Calculated defect formation energy, outward shift of the neighbours and maximum shift of a host atom of 8 point defects in crystals that contain phosphorus. Method PBE+D3(BJ), program GPAW.

```
crystal      crystal structure                                                      defect  defect formation energy (eV)  mean outward shift of neighbours (Å)  max. shift of a host atom (Å)
Pd3P2S8                  P-3m1                                 P vacancy, cell of 25 atoms                           2.7                                 −0.46                          1.553
Li2Mo6P3Cl3                 Pm           Cl-on-Mo antisite (site 2 of 6), cell of 28 atoms                           1.4                                  0.05                          0.508
As4P                        Cm                  As vacancy (site 4 of 8), cell of 29 atoms                           1.8                                  0.09                          0.231
P4Se3S3                     Cm                   S vacancy (3-fold site), cell of 29 atoms                           1.8                                  0.01                          0.134
Al2AsP                   P-4m2                          P-on-As antisite, cell of 32 atoms                          −0.4                                 −0.06                          0.064
GaP                zinc blende                          Ga-on-P antisite, cell of 32 atoms                           3.5                                  0.06                          0.060
WMoP2Cl2                  P3m1                   P vacancy (next to 3 W), cell of 23 atoms                           2.8                                 −0.02                          0.044
AlGa2AsP2                 P3m1  Al-on-Ga antisite (next to 3 As and 1 P), cell of 24 atoms                          −0.3                                 −0.01                          0.015
```

Outward shift of the neighbours is largest for the As vacancy in As4P (0.09 Å) and smallest for the P vacancy in Pd3P2S8 (−0.46 Å). Outward shift of the neighbours shows no clear dependence on defect formation energy among these crystals.

The defects are neutral, and their energies refer to atoms exchanged with the pure elements.